# Calculated distance to the site's neighbours and maximum gap near the Fermi level of point defects in crystals that contain selenium

Here we compare 8 point defects in crystals that contain selenium. For each one the table gives the distance to the site's neighbours and maximum gap near the Fermi level. The values come from optB88-vdW calculations in CP2K.

| crystal | crystal structure | defect | mean distance to neighbours (Å) | max. gap near the Fermi level (eV) |
|---|---|---|---|---|
| WMoSe4 | P-6m2 | 6.25% Sb | 2.7913 | 0.87 |
| W2TeSe3 | P3m1 | 8.33% Cl | 2.5382 | 0.71 |
| Pb2SeS | R-3m | Cl-doped, cell of 28 atoms | 3.2296 | 0.61 |
| WSeS | P3m1 | 25% As | 2.6450 | 0.40 |
| Se5S | P1 | 6.67% Sb | 2.6960 | 0.30 |
| Sb2TeSe2 | R3m | P-doped, cell of 35 atoms | 2.9373 | 0.30 |
| InSe | R3m | Pb-doped, cell of 28 atoms | 2.9122 | 0.25 |
| LiGa2CuSe4 | I-4 | Ge-doped, cell of 32 atoms | 2.5980 | 0.22 |

The maximum gap near the Fermi level ranges from 0.22 eV for Ge-doped LiGa2CuSe4 to 0.87 eV for WMoSe4 with 6.25% Sb. The distance to the site's neighbours neither rises nor falls in any clear way with the maximum gap near the Fermi level here. The mean maximum gap near the Fermi level is 0.66 eV for the 3 crystals that contain tungsten and 0.34 eV for all others.